**Table of effective electron mass and minimum direct gap for crystals of four elements**

The table lists the effective electron mass and minimum direct gap of 12 crystals of four elements, calculated with r2SCAN+D3(BJ)-ATM in the unnamed plane-wave code. The mean atomic mass is derived from the formula alone.

```
crystal               mean atomic mass (u)  electron mass (mₑ)  minimum direct gap (eV)
Na3LiNb4O12 (C2)                        32                2.94                      4.3
ZrHf2TiO8 (R3m)                         52                2.75                      2.4
ZrSi2GeO8 (Pm)                          29                0.76                      2.1
BaCaTi2O6 (P4/mmm)                      37                0.62                      2.5
SnH9C3Br (P2_1/m)                       17                0.57                      4.9
SrCaHf2O6 (Cmmm)                        58                0.53                      4.3
KSi2BO6 (P2_12_12_1)                    20                0.52                      6.3
LiPTeO6 (Imma)                          29                0.52                      2.8
Si2GeSnO8 (Pm)                          31                0.36                      3.3
Sr2HfSnO6 (Fm-3m)                       57                0.36                      4.9
NaMgGaO3 (C2/c)                         28                0.35                      3.1
LaAgSeO (P3m1)                          85                0.18                      0.3
```

No clear link between the mean atomic mass and the effective electron mass appears in these data. At 2.94 mₑ, the effective electron mass of Na3LiNb4O12 is the largest in the table. That of LaAgSeO, at 0.18 mₑ, is the smallest.